Here are the calculated density of states near the Fermi level and formation energy of 7 crystals that contain zinc. Method: PBEsol, run in GPAW. The mean atomic mass was not computed. It is taken from each formula.

| crystal | DOS within 0.2 eV of the Fermi level (states/eV per atom) | mean atomic mass (u) | formation energy (eV/atom) |
|---|---|---|---|
| ZnCu (R-3m) | 0.272 | 64.46 | -0.0703 |
| ZnCoAsBr (R3m) | 0.349 | 69.78 | -0.0889 |
| ZnAu2SnO4 (P-3m1) | 0.614 | 80.25 | -0.7185 |
| Zn2Ge (antifluorite) | 0.211 | 67.80 | 0.0949 |
| CaZn2 (P6/mmm) | 0.663 | 56.95 | -0.2410 |
| Zn3Au3As2 (Pmm2) | 0.327 | 117.11 | 0.0437 |
| Na6ZnTl2 (C2/m) | 0.406 | 68.01 | -0.0399 |

Crystals with a higher density of states near the Fermi level mostly have a lower formation energy. Not all crystals follow this. CaZn2 has a higher density of states near the Fermi level than ZnAu2SnO4, 0.663 states/eV per atom against 0.614 states/eV per atom. Its formation energy, -0.2410 eV/atom, is still higher than the -0.7185 eV/atom of ZnAu2SnO4. In formation energy, ZnAu2SnO4 sits at the bottom with -0.7185 eV/atom. Zn2Ge sits at the top with 0.0949 eV/atom.